## Computed elastic constant C33, density and volume per atom for a set of crystals of space group I4/mmm

Listed below are 19 crystals of space group I4/mmm with their elastic constant C33, density and volume per atom. All values were computed with PBEsol using the unnamed plane-wave code.

```
crystal    C33 (GPa)  density (g/cm³)  volume per atom (Å³)
Al3Sb             61            4.349                  19.3
K2Na3F5           82            2.632                  15.3
Th2BiN2           94           10.315                  22.6
LaScPb           116            7.414                  29.2
Cu2PbS2          123            7.667                  17.3
AgPdSn           151           10.132                  18.2
Ti6Ta            153            6.664                  16.7
TiH2             170            3.968                   7.0
V2In             217            7.716                  15.5
ThNi2Si2         248            8.702                  15.5
V2Ga             265            7.060                  13.5
ZrTiGe           273            6.579                  17.8
TaPd8            274           12.952                  14.7
V8Pt             297            8.487                  13.1
Ta3Cu2           304           14.536                  15.3
TaNi3            359           12.452                  11.9
TaNbGe           375           11.301                  17.0
ZrHf3N4          617           12.320                  11.5
Ta2Nb3CN4        632           11.069                  10.6
```

Extremes of elastic constant C33: maximum 632 GPa (Ta2Nb3CN4), minimum 61 GPa (Al3Sb). The table shows a broad positive relation between elastic constant C33 and density: a higher elastic constant C33 usually accompanies a higher density. An exception is ZrTiGe: its elastic constant C33 is higher than that of Th2BiN2 (273 GPa against 94 GPa), yet its density is lower (6.579 g/cm³ against 10.315 g/cm³). The tendency also fails for V2Ga relative to AgPdSn. With a higher elastic constant C33 (265 GPa against 151 GPa), V2Ga has a density of 7.060 g/cm³, which is lower than the 10.132 g/cm³ of AgPdSn. For the 3 members that contain nitrogen, the mean elastic constant C33 is 448 GPa. For all other members it is 217 GPa. The elastic constant C33 of ZrTiGe, 273 GPa, is close to that of TaPd8, 274 GPa. Their density differs markedly, 6.579 g/cm³ against 12.952 g/cm³.